How crystals that contain phosphorus compare in mean nearest-neighbour distance and band gap

For 9 crystals that contain phosphorus, the mean nearest-neighbour distance and band gap were calculated with r2SCAN+D4 in the unnamed code, and the table gathers the results.

```
crystal               mean nearest-neighbour distance (Å)  band gap (eV)
ThP (CsCl type)                                     3.070            0.0
PH20C20S12O4F6 (P-1)                                1.326            0.0
In5SbAsP3 (R3m)                                     2.590            0.0
KP3 (I4/mcm)                                        2.483            0.0
AlIn3As2P2 (R3m)                                    2.505            1.0
AlGa3As2P2 (P-1)                                    2.351            0.7
Ga5AsP3N (Imm2)                                     2.262            0.9
AlB2P3 (P-6m2)                                      2.011            0.0
Th2AsP (P4/mmm)                                     3.112            0.0
```

At the top stands Th2AsP, whose mean nearest-neighbour distance of 3.112 Å is the largest in the table. At the other end lies PH20C20S12O4F6, at 1.326 Å. As far as this table goes, band gap and mean nearest-neighbour distance appear unrelated.